# Values of effective electron mass and minimum direct gap for crystals of three elements

Each of the 10 crystals of three elements below is given with its effective electron mass and minimum direct gap. These were calculated with PBEsol+D3 in GPAW 26.7.0. The crystal structures used here were relaxed beforehand with r2SCAN.

```
crystal   structure  electron mass (mₑ)  minimum direct gap (eV)
AlGa2As3         Cm                0.05                      0.8
Na2HgS2      I4/mmm                0.34                      1.8
Zn3BeS4        P3m1                0.20                      2.5
Al2CdS4         I-4                0.26                      2.8
Al2CdTe4        I-4                0.17                      1.6
LiMgSb       P6_3mc                0.26                      1.2
Ga5As3P2       Imm2                0.06                      0.9
Zn5Cd3S8       P3m1                0.16                      1.1
AlGa2N3        Imm2                0.21                      2.5
MgZn5Te6       Pmm2                0.09                      1.3
```

At 2.8 eV, the minimum direct gap of Al2CdS4 is the largest here. The minimum direct gap of AlGa2As3, 0.8 eV, is the smallest. The effective electron mass and the minimum direct gap tend to go together. A larger effective electron mass usually comes with a larger minimum direct gap. An exception is LiMgSb. It has a larger effective electron mass than Zn3BeS4 (0.26 mₑ and 0.20 mₑ), yet a smaller minimum direct gap (1.2 eV and 2.5 eV). Of these crystals, 4 contain sulfur. Their mean minimum direct gap is 2.0 eV, against 1.4 eV for the others.